We calculate the minimum direct gap, electron affinity and ionisation energy of 8 films that contain tellurium with PBE+D3, using GPAW 26.7.0, and collect the results in the table below. The calculations start from structures relaxed with PBE.

```
crystal           crystal structure    film  minimum direct gap (eV)  electron affinity (eV)  ionisation energy (eV)
CsKTe3(110)                  Cmc2_1   6.9 Å                     1.09                     3.2                     4.3
ZnCdTe2(11-20)                 P3m1   6.7 Å                     1.93                     3.5                     5.4
MgZnCdTe3(11-20)               P3m1   6.8 Å                     1.82                     3.6                     5.4
Zn2TeSe(11-20)                 P3m1   8.4 Å                     1.85                     3.7                     5.6
CdTe(10-10)                wurtzite   8.1 Å                     1.44                     3.9                     5.3
Cd2TeSe(11-20)                 P3m1   6.8 Å                     1.64                     4.0                     5.6
Ga2Te3(010)                      Cc   6.4 Å                     0.85                     4.1                     4.7
CdHgTeSe(11-20)                P3m1  11.4 Å                     0.87                     4.4                     5.3
```

The data show a broad trend in which the minimum direct gap is larger where the ionisation energy is higher. Cd2TeSe(11-20) departs from this trend: its ionisation energy is higher than that of ZnCdTe2(11-20) (5.6 eV against 5.4 eV), yet its minimum direct gap is smaller (1.64 eV against 1.93 eV).